## Point defects in crystals that contain arsenic: calculated change in volume per atom and substitution energy

We calculate the change in volume per atom and substitution energy of 14 point defects in crystals that contain arsenic with MACE-MPA-0, using MACE 0.3.16, and collect the results in the table below.

```
crystal,crystal structure,defect,change in volume (%),substitution energy (eV)
Al6SbAs5,P3m1,"Sn-doped, cell of 48 atoms",1.25,1.72
Ga4AsP3,R3m,"Sn-doped, cell of 32 atoms",2.32,1.54
Ga3AlAs4,Amm2,"Ge-doped, cell of 32 atoms",-0.13,1.27
Al3Ga4As7,R3m,"Si-doped, cell of 42 atoms",-0.80,1.12
Ga2SbAs,P3m1,"Si-doped, cell of 36 atoms",-0.27,1.03
GaIn2SbAs2,P3m1,"Ge-doped, cell of 36 atoms",0.74,0.87
GaB5As6,Cm,"Ge-doped, cell of 36 atoms",-0.22,0.77
ZnIn2SnAs4,I-42m,"Ge-doped, cell of 32 atoms",0.06,0.73
CdAs2,I4_122,"Cu-doped, cell of 24 atoms",-2.62,0.72
CdSiAs2,I-42d,"Ag-doped, cell of 32 atoms",-0.26,0.65
AlIn3As4,P-43m,"Cd-doped, cell of 32 atoms",1.70,0.53
SrCo2As2,I4/mmm,"Cu-doped, cell of 25 atoms",0.64,0.50
InAs,rock salt,"Cd-doped, cell of 32 atoms",-0.11,0.31
AlGaSbAs,R3m,"Zn-doped, cell of 28 atoms",0.14,0.31
```

If you sort by change in volume per atom, the substitution energies come out with no clear pattern. The change in volume per atom ranges from −2.62 % for Cu-doped CdAs2 up to 2.32 % for Sn-doped Ga4AsP3. The defect energies assume neutral defects and atoms exchanged with the pure elements.